For 8 crystals that contain gallium, the density, mean nearest-neighbour distance and formation energy were calculated with PBE in Quantum ESPRESSO 7.5, and the results are collected in the following table.

| crystal | density (g/cm³) | mean nearest-neighbour distance (Å) | formation energy (eV/atom) |
|---|---|---|---|
| GaInCu2O4 (P-3m1) | 6.1 | 1.924 | -1.169 |
| YAlGa2N4 (Pm) | 5.0 | 1.962 | -0.835 |
| Al5GaN6 (P31m) | 3.7 | 1.908 | -1.248 |
| GaCu2 (I4/mmm) | 8.3 | 2.571 | -0.064 |
| YAl2GaN4 (P3m1) | 4.4 | 1.962 | -1.021 |
| GaSb3Te5Se (Pm) | 5.9 | 2.883 | -0.164 |
| GaIn5As6 (Pm) | 5.3 | 2.615 | -0.248 |
| AlGaCu2Se4 (I-4) | 5.0 | 2.437 | -0.548 |

A tendency is seen for the mean nearest-neighbour distance to increase with the formation energy: crystals with a higher formation energy mostly show a larger mean nearest-neighbour distance. An exception is provided by GaCu2 and GaSb3Te5Se. The formation energy is higher for GaCu2, at -0.064 eV/atom compared with -0.164 eV/atom, yet the mean nearest-neighbour distance of GaCu2 is smaller, at 2.571 Å compared with 2.883 Å. When the 3 crystals that contain nitrogen are taken separately, their formation energies average -1.035 eV/atom. The other crystals average -0.439 eV/atom. At one end of the range lies GaCu2, with a formation energy of -0.064 eV/atom, and at the other end lies Al5GaN6, with a formation energy of -1.248 eV/atom.